Using PBE+U in VASP, we computed the formation energy and maximum atomic spin moment of 8 crystals that contain oxygen. The table summarizes these results. The mean atomic mass follows from the composition. It is not an output of the calculations.

\begin{tabular}{lrrrr}
\hline
crystal & structure & formation energy (eV/atom) & max. spin moment of an atom (μB) & mean atomic mass (u) \\
\hline
LuCo6AgO8 & R-3 & -1.417 & 2.62 & 47.78 \\
Y2MnBe2O7 & P-42\_1m & -3.069 & 2.98 & 30.23 \\
Na6NiO4 & Cmc2\_1 & -1.404 & 1.76 & 23.69 \\
MnP2O7 & P2\_1 & -2.388 & 3.11 & 22.89 \\
Na2Ni2B2O7 & Cc & -1.902 & 2.06 & 22.84 \\
LiCrP2O7 & P2\_1 & -2.685 & 2.92 & 21.17 \\
Na3Li4VO6 & R3 & -2.015 & 0.00 & 17.40 \\
Li5CrO4 & Pmmn & -2.081 & 2.80 & 15.07 \\
\hline
\end{tabular}

- The maximum atomic spin moment spans from 0.00 μB for Na3Li4VO6 to 3.11 μB for MnP2O7.
- A higher formation energy usually goes with a smaller maximum atomic spin moment in this set.
- LuCo6AgO8 and Na3Li4VO6 run against this trend. LuCo6AgO8 has the higher formation energy (−1.417 eV/atom against −2.015 eV/atom). Yet its maximum atomic spin moment is larger (2.62 μB against 0.00 μB).
- The mean maximum atomic spin moment is 1.27 μB over the 3 crystals that contain sodium. It is 2.89 μB over the remaining crystals.

Some of these crystals exist only on paper. The calculations do not show which of them can be made.